This section reports the mean nearest-neighbour distance, elastic constant C33, minimum optical phonon frequency and elastic constant C13 of 12 crystals of space group P3m1. The values were calculated with CP2K 2026.2, using LDA.

| crystal | mean nearest-neighbour distance (Å) | C33 (GPa) | min. optical phonon at Γ (cm⁻¹) | C13 (GPa) |
|---|---|---|---|---|
| Al2GaP3 | 2.3455 | 177.7 | 81.0 | 44.77 |
| SnPbCS | 2.3472 | 31.6 | 20.2 | 11.05 |
| SnPbSeC | 2.3953 | 28.3 | 17.1 | 9.41 |
| Ti2SeS3 | 2.4027 | 59.9 | 43.8 | 16.67 |
| ZnSnAsP | 2.4253 | 135.9 | 50.8 | 26.32 |
| Al2GaAs3 | 2.4357 | 149.1 | 61.2 | 36.52 |
| TiAsCl | 2.4654 | 51.3 | 153.8 | 11.70 |
| ScAlAs2 | 2.4784 | 95.4 | 48.4 | 54.86 |
| LaAlAsP | 2.5323 | 117.4 | 27.4 | 40.80 |
| TiSnSe4 | 2.6056 | 32.1 | 20.2 | 15.04 |
| Al2GaSb3 | 2.6324 | 112.0 | 43.5 | 28.60 |
| Ca2BiCl | 2.8496 | 52.4 | 83.4 | 22.31 |

In general, the elastic constant C33 is higher where the elastic constant C13 is higher. Compare ScAlAs2 and ZnSnAsP: the elastic constant C13 is higher for ScAlAs2 (54.86 GPa against 26.32 GPa), whereas the elastic constant C33 of ScAlAs2 is lower (95.4 GPa against 135.9 GPa). This does not follow the tendency.